# Calculated formation energy, mean nearest-neighbour distance and net spin moment per atom for crystals that contain nickel

The values in the table were obtained from PBEsol calculations in VASP and cover the formation energy, mean nearest-neighbour distance and net spin moment per atom of 15 crystals that contain nickel. Unlike the other columns, the mean atomic mass did not come from the calculations. It followed directly from the formula.

```
crystal             formation energy (eV/atom)  mean nearest-neighbour distance (Å)  net moment per atom (μB)  mean atomic mass (u)
NaTlNiF4 (I4mm)                         −1.936                                 2.14                     0.286                  51.7
Ba2CoNiSe4 (P4mm)                       −1.114                                 2.58                     0.000                  88.5
Al3CoNi4Si2 (Amm2)                      −0.617                                 2.40                     0.032                  43.1
YFeNi3Pt (P-6m2)                        −0.334                                 2.50                     0.642                  86.0
VCo2Ni (R-3m)                           −0.244                                 2.40                     0.156                  56.9
Tl2NiSnTe4 (I-42m)                      −0.090                                 2.74                     0.075                 137.1
Mn3CoNi8 (Pmmm)                         −0.064                                 2.46                     1.150                  57.8
Co2Ni5Pt (P4/mmm)                       −0.012                                 2.46                     0.894                  75.8
FeCo4Ni3 (P-6m2)                        −0.007                                 2.44                     1.327                  58.5
NiPd (P4mm)                              0.030                                 2.52                     0.495                  82.6
Co6NiRu (Pmm2)                           0.062                                 2.43                     1.182                  64.2
Mn2Fe2Ni (I4mm)                          0.102                                 2.40                     1.535                  56.1
Ni3Pd (P-3m1)                            0.104                                 2.48                     0.552                  70.6
Co3Ni2Ru3 (Pmm2)                         0.114                                 2.49                     0.106                  74.7
NiCN2 (Cmcm)                             0.192                                 1.44                     0.000                  24.7
```

Comparing the net spin moment per atom with the formation energy gave no clear pattern for the crystals in the table. The highest formation energy in the table was found for NiCN2 (0.192 eV/atom), the lowest formation energy for NaTlNiF4 (−1.936 eV/atom).